This section collects density of states near the Fermi level and change in volume per atom for 16 point defects in crystals that contain cobalt. All values are my own PBEsol results from GPAW.

\begin{tabular}{lrrrr}
\hline
crystal & crystal structure & defect & DOS within 0.4 eV of the Fermi level (states/eV per atom) & change in volume (\%) \\
\hline
Al3Co2 & C2/m & 25\% Fe & 0.629 & -0.067 \\
Fe6CoPt & P4/mmm & 16.7\% Mn & 1.014 & -0.040 \\
Ti2NbCo9 & Cmmm & 5.56\% Ni & 1.283 & 0.123 \\
CoWSi4 & P4/mmm & Ni-doped, cell of 24 atoms & 0.311 & 0.305 \\
Al3Co & Cu3Au type & 25\% Ni & 0.423 & 0.705 \\
FeCo4Ni & P3m1 & 25\% Ga, +1\% biaxial strain in the (0001) plane & 1.004 & 0.824 \\
NbCo2 & cubic Laves & Hf-doped, cell of 24 atoms & 1.477 & 0.842 \\
Al6CoCu2Ag & P3m1 & Pt-doped, cell of 30 atoms & 0.218 & 0.999 \\
NbFeCo3Cu3 & P-4m2 & 8.33\% Zn & 0.805 & 1.101 \\
La2In8Co & P4/mmm & 12.5\% Pb & 0.520 & 1.615 \\
AlCo2Rh & Pmmm & 25\% Ag & 1.288 & 1.652 \\
YCo2B2 & I4/mmm & Pd-doped, cell of 25 atoms & 0.388 & 1.686 \\
ZrCo2 & cubic Laves & 6.25\% Mo & 1.233 & 2.375 \\
Ti2TaCo9 & P4/mmm & 11.1\% Al & 0.977 & 3.283 \\
Al4CoNi3 & Pmmm & 16.7\% Ag & 0.469 & 4.312 \\
LiCo6P4 & P-6m2 & 12.5\% Te & 0.623 & 5.067 \\
\hline
\end{tabular}

In this set, knowing the density of states near the Fermi level of a crystal tells little about its change in volume per atom. The density of states near the Fermi level ranges from 0.218 states/eV per atom for Pt-doped Al6CoCu2Ag to 1.477 states/eV per atom for Hf-doped NbCo2. Among the 3 entries that contain niobium, the density of states near the Fermi level averages 1.188 states/eV per atom. The remaining crystals average 0.700 states/eV per atom.